## Table of mean nearest-neighbour distance and surface energy for films with (001) faces that contain boron

Calculations with PET-MAD-S 1.6 in UPET give the mean nearest-neighbour distance and surface energy of the 8 films with (001) faces that contain boron listed below.

| crystal | crystal structure | film | mean nearest-neighbour distance (Å) | surface energy (J/m²) |
|---|---|---|---|---|
| ScB12(001) | Fm-3m | 11.1 Å | 1.74 | 3.793 |
| ZrB12(001) | Fm-3m | 11.1 Å | 1.74 | 3.726 |
| LaB12(001) | Fm-3m | 7.6 Å | 1.75 | 3.035 |
| Co2MoB4(001) | Immm | 12.4 Å | 1.92 | 2.439 |
| WB(001) | Cmcm | 6.2 Å | 2.04 | 3.529 |
| TaB(001) | Cmcm | 6.3 Å | 2.06 | 3.713 |
| Pd3B(001) | Pnma | 9.7 Å | 2.09 | 1.484 |
| ThRu2B2(001) | Fddd | 5.0 Å | 2.14 | 2.144 |

The highest surface energy belongs to ScB12(001) (3.793 J/m²), the lowest surface energy to Pd3B(001) (1.484 J/m²). The mean nearest-neighbour distance and the surface energy tend to move in opposite directions: a larger mean nearest-neighbour distance usually comes with a lower surface energy. TaB(001) and LaB12(001) go against the tendency. With 2.06 Å against 1.75 Å, the mean nearest-neighbour distance of TaB(001) is larger, while its surface energy, 3.713 J/m², is higher than that of LaB12(001), 3.035 J/m².